### Table of entropy at 298 K and heat capacity at 300 K for crystals that contain niobium

This section reports entropy at 298 K and heat capacity at 300 K of 12 crystals that contain niobium, computed with PBEsol in VASP.

| crystal | structure | entropy at 298 K (J/(K·mol of atoms)) | isobaric heat capacity at 300 K (J/(K·mol of atoms)) |
|---|---|---|---|
| Ti3NbC4 | Pm-3m | 13.52 | 17.74 |
| NbN | WC type | 14.01 | 18.32 |
| TaNb2N3 | R32 | 14.97 | 18.35 |
| NbN | NiAs type | 15.38 | 18.59 |
| NbGaO4 | P2/c | 17.18 | 18.81 |
| Hf2NbC2N | I4mm | 20.18 | 19.29 |
| LiNbS2 | P6_3/mmc | 20.98 | 21.58 |
| NbNiRuSi2 | I-4m2 | 26.35 | 22.18 |
| NbCo2Ir | P4/mmm | 29.51 | 24.09 |
| Ta3NbRu4Sb4 | P-43m | 31.70 | 23.61 |
| NbRh | P4/mmm | 34.56 | 24.70 |
| NbCu3Te4 | P-43m | 38.88 | 24.07 |

A higher entropy at 298 K mostly goes with a higher heat capacity at 300 K in this set. A counterexample is Ta3NbRu4Sb4 against NbCo2Ir: its entropy at 298 K is higher (31.70 J/(K·mol of atoms) against 29.51 J/(K·mol of atoms)), but its heat capacity at 300 K of 23.61 J/(K·mol of atoms) is lower than the 24.09 J/(K·mol of atoms) of NbCo2Ir. NbRh has the highest heat capacity at 300 K in this set (24.70 J/(K·mol of atoms)). The lowest value is that of Ti3NbC4 (17.74 J/(K·mol of atoms)). The 4 crystals that contain nitrogen have a mean heat capacity at 300 K of 18.64 J/(K·mol of atoms). For the others the mean is 22.10 J/(K·mol of atoms).